**Density of states near the Fermi level and formation energy of crystals that contain fluorine**

This table holds 10 crystals that contain fluorine. For each one it gives the density of states near the Fermi level and formation energy, as calculated with PBEsol in VASP.

| crystal | structure | DOS within 0.2 eV of the Fermi level (states/eV per atom) | formation energy (eV/atom) |
|---|---|---|---|
| HgPbF3 | R3c | 0.55 | -1.639 |
| CdGeH3F3 | Pmmm | 0.10 | -0.931 |
| AgSiF6 | P-1 | 0.67 | -2.352 |
| Hg2AsF | R3m | 0.23 | -0.373 |
| TaNF | Cmmm | 0.43 | -1.495 |
| SbSe2F | Amm2 | 0.45 | -0.465 |
| Ag4AsF | R-3m | 0.18 | -0.190 |
| CuF2 | P2_1/c | 0.85 | -1.465 |
| VGeN2F2 | Pm | 0.33 | -1.294 |
| MgMoF6 | R-3 | 0.87 | -2.849 |

As a rule, the density of states near the Fermi level is lower where the formation energy is higher. The rule does not always hold. Among the departures from this tendency is Hg2AsF. Its formation energy of -0.373 eV/atom exceeds the -0.931 eV/atom of CdGeH3F3, whereas its density of states near the Fermi level (0.23 states/eV per atom) is higher than the 0.10 states/eV per atom found for CdGeH3F3. Compare SbSe2F with VGeN2F2 as well. Their formation energies are -0.465 eV/atom and -1.294 eV/atom, so the formation energy of SbSe2F is higher. Their densities of states near the Fermi level are 0.45 states/eV per atom and 0.33 states/eV per atom. The density of states near the Fermi level of SbSe2F is thus higher, which again goes against the trend. The density of states near the Fermi level is highest for MgMoF6 (0.87 states/eV per atom) and lowest for CdGeH3F3 (0.10 states/eV per atom).